# Table of Fermi velocities for crystals of the Cu3Au type

Calculated values of Fermi velocities for 8 crystals of the Cu3Au type follow. Method: WC, program: GPAW. Mean atomic mass comes from the formula, not from the calculations.

| crystal | mean atomic mass (u) | mean Fermi velocity (×10⁵ m/s) |
|---|---|---|
| Ag3Pt | 129.7 | 8.153 |
| MnAg3 | 94.6 | 5.201 |
| NbZn3 | 72.3 | 5.546 |
| ZrZn3 | 71.8 | 4.210 |
| Ni3Pd | 70.6 | 2.628 |
| Ti3Sn | 65.6 | 2.045 |
| VZn3 | 61.8 | 3.727 |
| Fe3Ni | 56.6 | 2.590 |

The Fermi velocity is highest for Ag3Pt at 8.153 ×10⁵ m/s and lowest for Ti3Sn at 2.045 ×10⁵ m/s. Crystals with a higher Fermi velocity mostly have a higher mean atomic mass as well. The trend breaks for NbZn3 and MnAg3. Although the Fermi velocity of NbZn3 is higher, at 5.546 ×10⁵ m/s against 5.201 ×10⁵ m/s, its mean atomic mass of 72.3 u is lower than the 94.6 u of MnAg3.